For 10 crystals of space group Pm-3m that contain nitrogen we calculated the volume per atom and density with PBE, using the unnamed code, and the results are collected in the table below. The column of mean atomic masses is derived from the formulas, not from the calculations.

```
crystal,volume per atom (Å³),mean atomic mass (u),density (g/cm³)
Hf3TiN4,11.32,79.92,11.72
Mo3N4,10.61,49.13,7.69
Ga4AsN3,12.56,49.48,6.54
Ba3N2,29.76,88.00,4.91
Sr3SbN,28.24,79.73,4.69
Ba4N,41.37,112.67,4.52
VAl3N4,8.65,23.49,4.51
Ca3ZrN3,15.75,36.21,3.82
Mg3TiN3,11.39,23.26,3.39
Mg3SiN,23.35,23.00,1.64
```

The highest density in the table belongs to Hf3TiN4, at 11.72 g/cm³, while Mg3SiN has the lowest, at 1.64 g/cm³. On the whole, crystals with a higher mean atomic mass also tend to have a higher density, although the trend is not without exceptions. Ba4N and Mo3N4 go against this tendency: with a mean atomic mass of 112.67 u, Ba4N exceeds Mo3N4 (49.13 u) in this respect, yet its density, 4.52 g/cm³, is lower than that of Mo3N4, 7.69 g/cm³. Density is the mean atomic mass divided by the volume per atom, and this explains why Ba4N is less dense than Mo3N4 despite its heavier atoms: each atom takes up more room, 41.37 Å³ compared with 10.61 Å³. A similar mean atomic mass, 79.92 u for Hf3TiN4 and 79.73 u for Sr3SbN, does not mean a similar density here: the values are 11.72 g/cm³ and 4.69 g/cm³.